Computed values for crystals that contain magnesium: minimum direct gaps

Using HSE06 as implemented in VASP 6.6.1, the minimum direct gaps were computed for 9 crystals that contain magnesium. The table summarizes these values. Structural relaxation was done separately, with PBE, before the properties were calculated. Unlike the other columns, the mean atomic mass is not calculated but is fixed by the chemical formula.

\begin{tabular}{lrrr}
\hline
crystal & structure & mean atomic mass (u) & minimum direct gap (eV) \\
\hline
MgHgTeSe & Pmm2 & 107.9 & 1.1 \\
Mg4CdTe5 & R3m & 84.8 & 2.4 \\
NaMgSb & P4/nmm & 56.4 & 1.7 \\
MgSe & wurtzite & 51.6 & 3.5 \\
BaMg2P2 & P-3m1 & 49.6 & 2.5 \\
Mg2ZnCdO4 & P3m1 & 36.3 & 2.4 \\
Mg2PCl & P3m1 & 28.8 & 2.6 \\
Mg2TiGeO6 & R3 & 26.5 & 4.9 \\
Mg2SiO4 & I4/mmm & 20.1 & 5.9 \\
\hline
\end{tabular}

The minimum direct gap ranges from 1.1 eV for MgHgTeSe to 5.9 eV for Mg2SiO4. As a rule, though not without exceptions, the crystals whose mean atomic mass is higher are those whose minimum direct gap is smaller. Not every pair follows this rule. With 51.6 u against 36.3 u, MgSe has a higher mean atomic mass than Mg2ZnCdO4, but its minimum direct gap is larger: 3.5 eV compared with 2.4 eV. Averaged over the 3 crystals that contain oxygen, the minimum direct gap is 4.4 eV. For the remaining crystals the mean is 2.3 eV.